# Worked example: the mean nearest-neighbour distance and surface energy of films with (100) faces

The table below lists the mean nearest-neighbour distance and surface energy of 9 films with (100) faces. All values were calculated with PET-OMAD-S in UPET 0.3.1.

| crystal | crystal structure | film | mean nearest-neighbour distance (Å) | surface energy (J/m²) |
|---|---|---|---|---|
| Ga(100) | Cmce | 6.8 Å | 2.56 | 0.6 |
| RhTe2(100) | Pnnm | 10.8 Å | 2.57 | 1.0 |
| Zr3Ga2(100) | P4/mbm | 7.3 Å | 2.69 | 2.0 |
| MgCd4Se4S(100) | Imm2 | 6.4 Å | 2.54 | 0.4 |
| BaPd2As2(100) | I4/mmm | 4.5 Å | 2.58 | 0.6 |
| IrSi(100) | Pnma | 11.1 Å | 2.39 | 2.8 |
| TiSi2(100) | Fddd | 3.6 Å | 2.44 | 2.2 |
| SnBi(100) | I-4m2 | 18.6 Å | 3.08 | 0.3 |
| NbCrN(100) | P4/nmm | 7.6 Å | 2.00 | 3.1 |

Among these crystals, the mean nearest-neighbour distance is largest for SnBi(100) and smallest for NbCrN(100), with values of 3.08 Å and 2.00 Å respectively. Broadly speaking, the surface energy decreases as the mean nearest-neighbour distance increases in this set, so that a larger mean nearest-neighbour distance generally means a lower surface energy. The tendency does not hold for every pair. Compare Zr3Ga2(100) and MgCd4Se4S(100): Zr3Ga2(100) has the larger mean nearest-neighbour distance (2.69 Å against 2.54 Å), while its surface energy is higher (2.0 J/m² against 0.4 J/m²).